Calculated values of mean nearest-neighbour distance, formation energy and density for crystals that contain cobalt

Calculations with PBEsol in VASP 6.6.1 yield the mean nearest-neighbour distance, formation energy and density for 8 crystals that contain cobalt. These values make up the table. The column of mean atomic masses is taken from the formulas rather than computed.

| crystal | structure | mean nearest-neighbour distance (Å) | formation energy (eV/atom) | mean atomic mass (u) | density (g/cm³) |
|---|---|---|---|---|---|
| Na3In2CoO6 | C2/m | 2.0963 | −1.563 | 37.8 | 5.5 |
| Co2NiMo3 | Cmmm | 2.6006 | −0.007 | 77.4 | 10.2 |
| Zr6AlCoSb | P-62c | 2.7706 | −0.480 | 83.9 | 6.9 |
| FeCo2Ge | Heusler | 2.4459 | −0.194 | 61.6 | 9.1 |
| La2Ga8Co | P4/mmm | 2.7915 | −0.468 | 81.3 | 7.0 |
| Nb7Co6 | R-3m | 2.5143 | −0.220 | 77.2 | 9.3 |
| Ti2NbCo8W | Pmm2 | 2.4352 | −0.220 | 70.3 | 9.9 |
| Li2CoGeO4 | P2/m | 1.9732 | −1.682 | 26.2 | 4.9 |

Crystals with a larger mean nearest-neighbour distance tend to have a higher mean atomic mass as well. One exception is FeCo2Ge. Its mean nearest-neighbour distance of 2.4459 Å exceeds the 2.4352 Å of Ti2NbCo8W, but its mean atomic mass (61.6 u) is lower than that of Ti2NbCo8W (70.3 u).